Point defects in crystals that contain palladium: density of states near the Fermi level and maximum shift of a host atom from calculation

Using VASP, the density of states near the Fermi level and maximum shift of a host atom of the 12 point defects in crystals that contain palladium collected in this table were computed with PBE.

```
crystal     crystal structure                                                                               defect  DOS within 0.4 eV of the Fermi level (states/eV per atom)  max. shift of a host atom (Å)
Ni2Pd               CdI2 type                                                         Ni vacancy, cell of 26 atoms                                                      1.490                            0.1
Be5Pd                    Imm2  Be vacancy (site 3 of 3), −0.5% biaxial strain in the (110) plane, cell of 35 atoms                                                      0.148                            0.1
HgPd                   P4/mmm                                                  Pd-on-Hg antisite, cell of 32 atoms                                                      0.308                            0.1
PdSe2                    Pa-3                                                  Se-on-Pd antisite, cell of 24 atoms                                                      0.550                            0.1
PdPtSi2                Pmc2_1           Si-on-Pd antisite, −2% biaxial strain in the (001) plane, cell of 32 atoms                                                      0.306                            0.2
AlPd                CsCl type                                                     N interstitial, cell of 33 atoms                                                      0.329                            0.3
Pd2PbAs2               P4/nmm                                    Pb-on-Pd antisite (5-fold site), cell of 30 atoms                                                      0.419                            0.3
PdPtTe2Se2                 Pm                          Pt-on-Se antisite (next to 1 Pd and 2 Pt), cell of 24 atoms                                                      0.367                            0.4
SrPd2             cubic Laves                                                         Sr vacancy, cell of 23 atoms                                                      0.451                            0.5
InPdSn                   P3m1                                                         Sn vacancy, cell of 26 atoms                                                      0.467                            0.8
LaPd2As2               I4/mmm                                                    La interstitial, cell of 26 atoms                                                      0.378                            2.2
Pd2BiSb                 P-6m2                                                    Sb interstitial, cell of 33 atoms                                                      0.480                            2.6
```

Within this set, the density of states near the Fermi level does not follow the maximum shift of a host atom in any obvious way.